Calculated volume per atom and Fermi velocity of crystals of two elements

This table gives the volume per atom and Fermi velocity of 18 crystals of two elements. All values were calculated with r2SCAN using the unnamed plane-wave code.

| crystal | volume per atom (Å³) | mean Fermi velocity (×10⁵ m/s) |
|---|---|---|
| TiAl (WC type) | 16.513 | 3.143 |
| AuPt3 (I4/mmm) | 15.799 | 3.229 |
| PtRh (P4/nmm) | 14.518 | 3.577 |
| V3Mo (P4/mmm) | 13.805 | 3.814 |
| ScS (NiAs type) | 18.022 | 3.888 |
| TiIr3 (I4/mmm) | 14.351 | 4.000 |
| CaSn (Cmcm) | 30.323 | 4.341 |
| CoAs (NiAs type) | 13.448 | 5.076 |
| WSi (WC type) | 14.832 | 5.167 |
| Pd2Si (I4/mmm) | 15.316 | 7.475 |
| LuH2 (fluorite) | 10.372 | 7.690 |
| InPd (WC type) | 18.343 | 8.134 |
| CdPd (WC type) | 17.262 | 8.650 |
| CaTl (CsCl type) | 28.703 | 10.014 |
| LiCu2 (P6/mmm) | 12.327 | 10.389 |
| PtAs2 (P-3m1) | 18.541 | 10.583 |
| Ir2P (antifluorite) | 14.231 | 11.198 |
| SnPb (R-3m) | 29.370 | 13.609 |

The volumes per atom show no clear dependence on the Fermi velocities in this table. The lowest Fermi velocity in this set is that of TiAl (3.143 ×10⁵ m/s), and the highest is that of SnPb (13.609 ×10⁵ m/s).